For 18 crystals of space group R3m, we calculated the formation energy, elastic constant C12 and elastic constant C13 with PET-MAD-S 1.6, using UPET. The results are collected in the table below.

| crystal | formation energy (eV/atom) | C12 (GPa) | C13 (GPa) |
|---|---|---|---|
| TaWMoC2 | -0.20 | 176 | 199.7 |
| TiWCN | -0.77 | 156 | 193.8 |
| Hf2Ti2C3N | -1.33 | 115 | 116.5 |
| ZnPtAs2 | -0.10 | 67 | 70.4 |
| SnPbTeS | -0.45 | 63 | 20.2 |
| InAgSn | 0.12 | 48 | 52.5 |
| Al3In4P7 | -0.50 | 48 | 37.3 |
| Al5In2As5P2 | -0.55 | 43 | 34.3 |
| Si7C3 | 0.19 | 42 | 99.0 |
| AlIn4As5 | -0.41 | 41 | 33.3 |
| Al3In2SbAs4 | -0.43 | 40 | 32.5 |
| Si2Ge7Sn | 0.05 | 40 | 31.8 |
| Ga4BSb3As2 | -0.14 | 34 | 29.1 |
| GaIn4Sb2As3 | -0.28 | 33 | 29.7 |
| Zn5Te4Se | -0.63 | 32 | 27.4 |
| InAlSb2 | -0.24 | 31 | 26.4 |
| GaInBiAs | -0.21 | 31 | 23.8 |
| CsKICl | -2.04 | 8 | 10.9 |

The elastic constant C13 does not follow the formation energy in any evident way here. Among these crystals, Si7C3 has the highest formation energy, 0.19 eV/atom, and CsKICl the lowest, -2.04 eV/atom. Whether each of these crystals can actually be made is not shown by such calculations. Some of them are known only on paper.